# Crystals that contain antimony, calculated longitudinal speed of sound, elastic constant C12 and elastic constant C44

Listed here are 11 crystals that contain antimony and their longitudinal speed of sound, elastic constant C12 and elastic constant C44, each value calculated by UPET with PET-OMat-S.

```json
[
  {"crystal": "LaNiSb (half-Heusler)", "longitudinal speed of sound (km/s)": 4.27, "C12 (GPa)": 33.89, "C44 (GPa)": 25},
  {"crystal": "NaMgSb (P4/nmm)", "longitudinal speed of sound (km/s)": 3.69, "C12 (GPa)": 8.09, "C44 (GPa)": 13},
  {"crystal": "Ca6BiSbN2 (Fm-3m)", "longitudinal speed of sound (km/s)": 5.28, "C12 (GPa)": 23.81, "C44 (GPa)": 49},
  {"crystal": "Al6InSb7 (R3m)", "longitudinal speed of sound (km/s)": 4.32, "C12 (GPa)": 29.56, "C44 (GPa)": 23},
  {"crystal": "AlInSbN (P3m1)", "longitudinal speed of sound (km/s)": 4.16, "C12 (GPa)": 58.38, "C44 (GPa)": 17},
  {"crystal": "ScAlSb2 (P3m1)", "longitudinal speed of sound (km/s)": 3.72, "C12 (GPa)": 30.24, "C44 (GPa)": 5},
  {"crystal": "MnCo2Sb (Heusler)", "longitudinal speed of sound (km/s)": 5.18, "C12 (GPa)": 125.58, "C44 (GPa)": 100},
  {"crystal": "Si3Sb4 (P-43m)", "longitudinal speed of sound (km/s)": 3.99, "C12 (GPa)": 32.06, "C44 (GPa)": 30},
  {"crystal": "Al2In4Sb3N3 (P3m1)", "longitudinal speed of sound (km/s)": 3.55, "C12 (GPa)": 39.08, "C44 (GPa)": 12},
  {"crystal": "SnSb (rock salt)", "longitudinal speed of sound (km/s)": 3.48, "C12 (GPa)": 10.39, "C44 (GPa)": 14},
  {"crystal": "GdNiSb (half-Heusler)", "longitudinal speed of sound (km/s)": 4.31, "C12 (GPa)": 38.39, "C44 (GPa)": 46}
]
```

Longitudinal speed of sound spans from 3.48 km/s for SnSb to 5.28 km/s for Ca6BiSbN2. A higher longitudinal speed of sound generally goes with a higher elastic constant C44 here, though not in every case. One exception: the longitudinal speed of sound of ScAlSb2 is higher than that of SnSb, 3.72 km/s against 3.48 km/s, yet its elastic constant C44, 5 GPa, is lower than 14 GPa.